Table of density of states near the Fermi level and maximum atomic spin moment for point defects in crystals that contain palladium

The table lists density of states near the Fermi level and maximum atomic spin moment for 8 point defects in crystals that contain palladium. I calculated every value with PBEsol, running Quantum ESPRESSO.

| crystal | crystal structure | defect | DOS within 0.4 eV of the Fermi level (states/eV per atom) | max. spin moment of an atom (μB) |
|---|---|---|---|---|
| MnPd | P4/mmm | Pd vacancy, cell of 31 atoms | 0.54 | 3.68 |
| CoNiPd | P3m1 | 11.1% Mn | 1.14 | 3.17 |
| Fe3Pd3Pt2 | P-4m2 | 12.5% Zn | 0.87 | 3.06 |
| Fe2PdPt | Cmmm | 25% Au | 0.73 | 2.94 |
| NiPd | R-3m | 25% Co | 1.37 | 2.05 |
| Co2Pd | P-6m2 | 25% Au | 1.02 | 1.97 |
| Co5PdPt4 | P4/mmm | 25% Au | 1.19 | 1.93 |
| Ni2Pd | P-3m1 | Ni vacancy, cell of 26 atoms | 1.46 | 0.85 |

Where the density of states near the Fermi level is higher, the maximum atomic spin moment tends to be smaller. CoNiPd with 11.1% Mn doesn't follow this. Its density of states near the Fermi level is higher than that of Fe2PdPt with 25% Au (1.14 states/eV per atom against 0.73 states/eV per atom), yet its maximum atomic spin moment, 3.17 μB, is larger than the 2.94 μB of Fe2PdPt with 25% Au. The Pd vacancy in MnPd has the largest maximum atomic spin moment in the table, at 3.68 μB, and the Ni vacancy in Ni2Pd the smallest, at 0.85 μB.